# Table of effective electron mass and band gap, crystals that contain zinc

11 crystals that contain zinc are listed below with their effective electron mass and band gap. All values were calculated with PBEsol in VASP.

```
crystal	structure	electron mass (mₑ)	band gap (eV)
Zn3HgTe4	P6_3mc	0.1	0.7
ZnCd7Se8	P3m1	0.1	0.5
Zn2Cd2Te2SeS	Amm2	0.1	0.5
Sc2ZnSiO6	P2_1/c	2.1	4.3
ZnCdSi2S6	R3	0.6	1.4
Zn3Pb5O8	Imm2	0.5	1.6
MgZn3Si4O12	C2	0.4	3.7
Zn4CdTeSe4	Imm2	0.1	0.6
MgZnCd2Te4	P222_1	0.1	1.1
MgZnS2	R3m	0.2	2.4
Zn2SiSnP4	I-4	0.4	1.1
```

- Of the listed crystals, 3 contain oxygen. Their mean band gap is 3.2 eV, against 1.0 eV for the remainder.
- Where the band gap is larger, the effective electron mass is usually larger too.
- MgZn3Si4O12 has a larger band gap than ZnCdSi2S6 (3.7 eV against 1.4 eV). Its effective electron mass is nevertheless smaller: 0.4 mₑ against 0.6 mₑ.

PBEsol usually gives band gaps below the measured values. Calculations of this kind say nothing about synthesis. Some of the crystals listed exist only on paper.